For 9 crystals of space group I422, the lattice parameter a and formation energy given below were obtained from WC calculations carried out in SIESTA 5.4.2.

| crystal | a (Å) | formation energy (eV/atom) |
|---|---|---|
| Na4MgCd | 7.88 | 0.03 |
| Na4MgAg | 7.86 | 0.04 |
| Na4MgCu | 7.81 | 0.19 |
| Na4MgAu | 7.81 | −0.10 |
| In4CuAu | 6.81 | −0.08 |
| In4CuAg | 6.81 | 0.00 |
| In4CuPd | 6.65 | −0.21 |
| In4NiCu | 6.51 | −0.03 |
| Al4CuPt | 6.12 | −0.43 |

A higher formation energy is, for most entries, accompanied by a larger lattice parameter a. The trend does not hold for Na4MgCu and Na4MgCd. Although the formation energy of Na4MgCu, 0.19 eV/atom, is higher than that of Na4MgCd, 0.03 eV/atom, the lattice parameter a of Na4MgCu (7.81 Å) is smaller than that of Na4MgCd (7.88 Å). Na4MgCd and Al4CuPt mark the two ends of the lattice parameter a range, at 7.88 Å and 6.12 Å respectively.